**Calculated values of mean nearest-neighbour distance and minimum optical phonon frequency for crystals of three elements**

For 10 crystals of three elements I calculated the mean nearest-neighbour distance and minimum optical phonon frequency with PBEsol, running the calculations in the unnamed plane-wave code. The results are in the table that follows. The column for mean atomic mass needs no calculation. It follows from the formula of each crystal.

```
crystal	structure	mean atomic mass (u)	mean nearest-neighbour distance (Å)	min. optical phonon at Γ (cm⁻¹)
In7Sb3As4	R3m	104.91	2.682	20.99
NiAg2Sn	Pm	98.29	2.688	41.85
NiCu2Pt	C2/m	95.22	2.521	113.82
InCu4Au	F-43m	94.33	2.586	71.26
Ce2ZrSe6	P-3m1	93.92	2.813	29.54
ZrTa4C5	C2/m	87.51	2.217	99.12
TaNbB2	P-6m2	73.87	2.208	182.08
Zr2RuB	P6_3/mmc	73.58	2.474	69.01
Zr8C3N5	C2/m	52.24	2.290	126.28
ZrGeO4	I4_1/a	37.98	1.840	159.32
```

- The mean nearest-neighbour distance ranges from 1.840 Å for ZrGeO4 to 2.813 Å for Ce2ZrSe6.
- On the whole, the mean nearest-neighbour distance is smaller where the minimum optical phonon frequency is higher, though not in every case.
- NiAg2Sn and In7Sb3As4 go against this: with 41.85 cm⁻¹ against 20.99 cm⁻¹, NiAg2Sn has the higher minimum optical phonon frequency, while its mean nearest-neighbour distance (2.688 Å) is larger than that of In7Sb3As4 (2.682 Å).